# Table of Debye temperature, Poisson's ratio and shear modulus for crystals that contain copper

For 7 crystals that contain copper, the Debye temperature, Poisson's ratio and shear modulus were calculated at the PET-OMat-S level using UPET. The results are collected in the following table.

```
crystal        structure  elastic Debye temperature (K)  Poisson's ratio  shear modulus (GPa)
Mn6FeCu             Pm-3                         475.39           0.2056                   87
Al2Cu       antifluorite                         426.18           0.3063                   42
CoCuSi4             R-3m                         397.10           0.3683                   38
Ti2Al2Cu             R3m                         308.37           0.3890                   24
CoCuAu2Pd2            Pm                         241.49           0.3680                   42
CoCuAgPt            Pmmm                         236.42           0.3844                   36
Cu3Sn2Sb2             Cm                         177.42           0.3900                   16
```

A higher Poisson's ratio mostly goes with a lower shear modulus in this table. The Poisson's ratio ranges from 0.2056 for Mn6FeCu to 0.3900 for Cu3Sn2Sb2.